For 9 crystals of space group P-4m2 that contain sulfur, the mean nearest-neighbour distance and density listed in the table are results of calculations carried out with SevenNet 0.13.0 at the SevenNet-l3i5 level. The mean atomic mass given in the table is not a calculated result but follows directly from the chemical formula.

```
crystal,mean nearest-neighbour distance (Å),mean atomic mass (u),density (g/cm³)
Hg4TeS3,2.6448,128.3,7.264
Bi2SCl2O,2.7847,89.5,6.622
Hf3NbS8,2.5252,73.7,5.996
Hf3SnS8,2.5589,75.9,5.992
ZrHf3S8,2.5629,73.6,5.872
MgHgS2,2.5053,72.3,4.790
ZrSnS4,2.5636,56.4,4.275
ZnCuS2,2.2898,48.3,4.246
MgZnS2,2.3955,38.5,2.949
```

The largest mean nearest-neighbour distance in the set belongs to Bi2SCl2O (2.7847 Å), and the smallest to ZnCuS2 (2.2898 Å). Taken together, the entries show the mean atomic mass growing with the mean nearest-neighbour distance in most cases, so that a larger mean nearest-neighbour distance mostly goes with a higher mean atomic mass. One departure from the trend concerns ZrSnS4 and Hf3NbS8. Although the mean nearest-neighbour distance of ZrSnS4 is larger, at 2.5636 Å compared with 2.5252 Å, its mean atomic mass is lower, 56.4 u against 73.7 u.